Calculated minimum direct gap, bulk modulus, shear modulus and formation energy for crystals that contain tin

The data set contains 13 crystals that contain tin. For each, the minimum direct gap, bulk modulus, shear modulus and formation energy were calculated with LDA, using CP2K.

```
crystal	minimum direct gap (eV)	bulk modulus (GPa)	shear modulus (GPa)	formation energy (eV/atom)
ZnSn3O4 (Pmm2)	1.6	36	21.86	-1.320
Ge2SnTe3 (P3m1)	0.5	42	30.74	-0.119
SnS2 (Fd-3m)	1.1	46	30.47	-0.490
SnS2 (I-42d)	1.6	24	13.53	-0.379
Si5Sn (I-4m2)	0.3	85	55.67	0.088
SnC7 (P-43m)	1.7	303	249.51	1.268
Cd2Sn2AsP3 (C2)	0.3	66	31.86	-0.074
Si5Sn (Imm2)	0.6	85	56.76	0.066
SnSeS (P-3m1)	0.9	40	23.31	-0.400
Si3Ge5Sn2 (Imm2)	0.4	72	51.01	0.055
SnSiO4 (F-43m)	3.2	111	25.28	-2.109
CdSnF4 (R-3m)	3.1	103	25.83	-2.288
SnS (Pnma)	0.8	43	26.35	-0.518
```

- Values of the shear modulus lie between 13.53 GPa, for SnS2 (I-42d), and 249.51 GPa, for SnC7.
- As a tendency, the formation energy is higher for crystals whose shear modulus is higher.
- One case that departs from this is CdSnF4, whose shear modulus of 25.83 GPa exceeds the 13.53 GPa of SnS2 (I-42d), while its formation energy of -2.288 eV/atom is lower than the -0.379 eV/atom of SnS2 (I-42d).